The distance to the site's neighbours and change in volume per atom of chlorine-doped crystals that contain oxygen

The table lists the distance to the site's neighbours and change in volume per atom of 18 chlorine-doped crystals that contain oxygen, calculated with PBE in the unnamed code.

| crystal | crystal structure | defect | mean distance to neighbours (Å) | change in volume (%) |
|---|---|---|---|---|
| LuScSi2O7 | C2 | Cl-doped, cell of 33 atoms | 2.120 | 5.2 |
| CoPdO2 | R-3m | Cl-doped, cell of 28 atoms | 2.133 | 4.0 |
| LuScAl2O6 | P-3m1 | Cl-doped, cell of 30 atoms | 2.210 | 4.4 |
| OsO3 | ReO3 type | Cl-doped, cell of 32 atoms | 2.305 | -0.7 |
| Li2GeO3 | Cmc2_1 | Cl-doped, cell of 36 atoms | 2.337 | 5.5 |
| CoSO4 | Cmcm | Cl-doped, cell of 36 atoms | 2.343 | 8.4 |
| MgZnW2O8 | P2 | Cl-doped, cell of 24 atoms | 2.382 | 6.0 |
| MgZn3O4 | I222 | Cl-doped, −1.5% biaxial strain in the (100) plane, cell of 32 atoms | 2.397 | 3.5 |
| Ti3WO8 | Cmmm | Cl-doped, cell of 24 atoms | 2.423 | 5.0 |
| GaIn3O6 | R3 | Cl-doped, cell of 40 atoms | 2.496 | 4.0 |
| Ba2SrHf3O9 | Cmmm | Cl-doped, cell of 30 atoms | 2.515 | 3.7 |
| LaPO4 | I4_1/amd | Cl-doped, cell of 36 atoms | 2.536 | 3.5 |
| ZrHf3O8 | P2/m | Cl-doped, cell of 24 atoms | 2.547 | 5.2 |
| YTaO4 | P2/c | Cl-doped, cell of 24 atoms | 2.569 | 9.6 |
| NiSbO3 | R3 | Cl-doped, cell of 40 atoms | 2.605 | 5.1 |
| In2CO | P3m1 | Cl-doped, cell of 36 atoms | 2.723 | 3.7 |
| Y2O3 | C2/m | Cl-doped, cell of 30 atoms | 2.773 | 3.0 |
| La2Lu2Y2O9 | P3m1 | Cl-doped, cell of 45 atoms | 2.815 | 5.8 |

Of the crystals in the table, Cl-doped La2Lu2Y2O9 has the largest distance to the site's neighbours (2.815 Å) and Cl-doped LuScSi2O7 has the smallest distance to the site's neighbours (2.120 Å). No clear connection between the change in volume per atom and the distance to the site's neighbours can be read from this table. The 3 crystals that contain yttrium have a mean distance to the site's neighbours of 2.719 Å. For the others, the mean is 2.405 Å.